### Table of density, transverse speed of sound and Poisson's ratio for crystals that contain lithium

Here you find 17 crystals that contain lithium with their density, transverse speed of sound and Poisson's ratio, each calculated with MACE-MPA-0 in MACE 0.3.16.

\begin{tabular}{lrrrr}
\hline
crystal & structure & density (g/cm³) & transverse speed of sound (km/s) & Poisson's ratio \\
\hline
NaLiMn2S4 & Pm & 2.540 & 1.599 & 0.39 \\
LiAu2Pt & P2/m & 15.026 & 1.496 & 0.37 \\
BaLi2O2 & I4\_1/amd & 3.737 & 2.649 & 0.30 \\
Li2Al2SeS3 & C2 & 2.404 & 3.049 & 0.28 \\
CaLiCu4 & Cmmm & 5.172 & 2.344 & 0.28 \\
LiNi8 & I4/mmm & 8.012 & 3.077 & 0.30 \\
Li4Mg2SiSn & Cmm2 & 2.627 & 3.149 & 0.23 \\
Sr6Li2SbAsO12 & R-3 & 4.978 & 3.215 & 0.27 \\
LiInGe & half-Heusler & 4.998 & 2.084 & 0.28 \\
SrLiNb2O6 & Cmmm & 4.875 & 4.067 & 0.28 \\
Li2ScAsS4 & C2/m & 2.999 & 3.435 & 0.25 \\
BaLi2MgAs2O8 & P-3 & 4.305 & 3.340 & 0.25 \\
LiZnGe & P6\_3mc & 4.799 & 1.867 & 0.34 \\
LiInS2 & R-3m & 4.058 & 2.882 & 0.24 \\
Cs4NaLi3Si2O8 & P1 & 4.003 & 1.973 & 0.30 \\
Li2CoSnS4 & I-42m & 3.150 & 2.288 & 0.31 \\
Li2AgBi & Cmcm & 6.324 & 1.523 & 0.29 \\
\hline
\end{tabular}

You can see a tendency for the transverse speed of sound to be lower where the Poisson's ratio is higher. SrLiNb2O6 and LiInS2 go against the tendency. The Poisson's ratio of SrLiNb2O6 is higher (0.28, compared with 0.24), and still its transverse speed of sound is higher: 4.067 km/s compared with 2.882 km/s. Averaged over the 3 crystals that contain arsenic, the Poisson's ratio comes to 0.26. The other crystals give a mean of 0.30. Of all entries, NaLiMn2S4 shows the highest Poisson's ratio (0.39) and Li4Mg2SiSn the lowest (0.23).